Listed below are 8 crystals that contain magnesium with their volume per atom, maximum zone-centre phonon frequency without LO shift, density and minimum direct gap. All values were calculated with revPBE+D3(BJ), using SIESTA 5.4.2. Some of these crystals exist only on paper. Calculations of this sort do not show whether they can all be made.

\begin{tabular}{lrrrrr}
\hline
crystal & structure & volume per atom (Å³) & max. phonon at Γ, no LO shift (cm⁻¹) & density (g/cm³) & minimum direct gap (eV) \\
\hline
MgCd2Te2Se & P3m1 & 31.31 & 310.5 & 5.16 & 0.8 \\
Mg4As2S & P-6m2 & 25.79 & 458.2 & 2.57 & 0.8 \\
Mg4As2Se & P-6m2 & 26.94 & 436.0 & 2.87 & 0.8 \\
Mg4As2Te & P-6m2 & 29.13 & 423.9 & 3.05 & 1.1 \\
SrMgTeSe & R3m & 27.47 & 251.3 & 4.81 & 2.2 \\
MgZnO2 & P-6m2 & 11.37 & 522.3 & 4.44 & 2.2 \\
CaMgTeSe & R3m & 25.15 & 277.1 & 4.47 & 2.3 \\
Mg3Se2S & I-4m2 & 24.86 & 366.4 & 2.93 & 3.0 \\
\hline
\end{tabular}

The lowest maximum zone-centre phonon frequency without LO shift is that of SrMgTeSe, 251.3 cm⁻¹. The highest is that of MgZnO2, 522.3 cm⁻¹. A higher maximum zone-centre phonon frequency without LO shift tends to go with a lower density, though not in every case. MgZnO2 and Mg4As2Se are an exception. The maximum zone-centre phonon frequency without LO shift of MgZnO2, 522.3 cm⁻¹, exceeds that of Mg4As2Se, 436.0 cm⁻¹, yet the density of MgZnO2 is higher: 4.44 g/cm³ against 2.87 g/cm³. The maximum zone-centre phonon frequency without LO shift decreases step by step in Mg4As2S 458.2 cm⁻¹, Mg4As2Se 436.0 cm⁻¹, Mg4As2Te 423.9 cm⁻¹, a series in which one element descends one group.